# Crystals of space group R3m: calculated maximum zone-centre phonon frequency without LO shift and shear modulus

For 14 crystals of space group R3m, the table shows the maximum zone-centre phonon frequency without LO shift and shear modulus. These were obtained from PET-OMAD-S+D3(BJ) calculations in UPET.

```
crystal,"max. phonon at Γ, no LO shift (cm⁻¹)",shear modulus (GPa)
Zn4CdTe2Se3,240.9,21
AlBAsN,869.8,90
BiSbTe2S,207.8,24
Ga7Sb2As5,270.1,34
ScBi2SbS6,330.6,25
WPBr,398.4,42
Ga3In2P5,378.4,37
GaAlP2,447.5,44
Bi2TeSeS,225.8,24
MgZnSe2,305.9,18
Sc2AlGa2N5,725.5,156
AlIn4As5,357.9,26
Zn7Se3S4,343.5,31
In7Sb2As5,225.7,23
```

Most crystals with a higher maximum zone-centre phonon frequency without LO shift also have a higher shear modulus. The rule is not strict. MgZnSe2 does not fit the pattern when set beside BiSbTe2S. Its maximum zone-centre phonon frequency without LO shift is higher (305.9 cm⁻¹ against 207.8 cm⁻¹). Its shear modulus is lower (18 GPa against 24 GPa). ScBi2SbS6 is another exception. Its maximum zone-centre phonon frequency without LO shift is higher than that of Ga7Sb2As5, at 330.6 cm⁻¹ against 270.1 cm⁻¹. Yet its shear modulus is lower, at 25 GPa against 34 GPa. The maximum zone-centre phonon frequency without LO shift is highest for AlBAsN, with 869.8 cm⁻¹. It is lowest for BiSbTe2S, with 207.8 cm⁻¹. Among the crystals, 4 contain aluminium. Their mean maximum zone-centre phonon frequency without LO shift is 600.2 cm⁻¹, against 292.7 cm⁻¹ for the rest.